Data for point defects in crystals that contain bismuth: distance to the site's neighbours and change in volume per atom

I used the unnamed code with r2SCAN to calculate the distance to the site's neighbours and change in volume per atom of 9 point defects in crystals that contain bismuth. The table collects the results.

| crystal | crystal structure | defect | mean distance to neighbours (Å) | change in volume (%) |
|---|---|---|---|---|
| Bi5Sb3 | R3m | As-doped, cell of 32 atoms | 2.82 | -0.7 |
| NbBiO4 | Pnna | Sb-doped, cell of 48 atoms | 2.11 | -0.2 |
| KBi2 | I4_1/amd | Sr-doped, +3.6% biaxial strain in the (001) plane, cell of 24 atoms | 4.00 | -0.8 |
| Sr2ZnBiP | P2_1/m | Sn-doped, cell of 30 atoms | 2.64 | -0.2 |
| Bi3SbSe3 | P2_1/m | Mg-doped, cell of 28 atoms | 2.86 | -0.8 |
| BaAgBi | P6_3/mmc | Sr-doped, cell of 24 atoms | 3.66 | -1.2 |
| Sr2ScBiO6 | R-3 | Lu-doped, cell of 40 atoms | 2.29 | 0.7 |
| Li2MgBi | P4/mmm | In-doped, cell of 32 atoms | 3.09 | -0.5 |
| TlBiTe2 | R-3m | Zn-doped, cell of 28 atoms | 3.21 | -3.2 |

The change in volume per atom ranges from -3.2 % for Zn-doped TlBiTe2 to 0.7 % for Lu-doped Sr2ScBiO6. As a rule, the change in volume per atom falls as the distance to the site's neighbours rises in this table, though not in every case. The tendency does not hold for Sr-doped KBi2 and Zn-doped TlBiTe2. The distance to the site's neighbours of Sr-doped KBi2 is larger (4.00 Å against 3.21 Å), but its change in volume per atom (-0.8 %) is larger than that of Zn-doped TlBiTe2 (-3.2 %).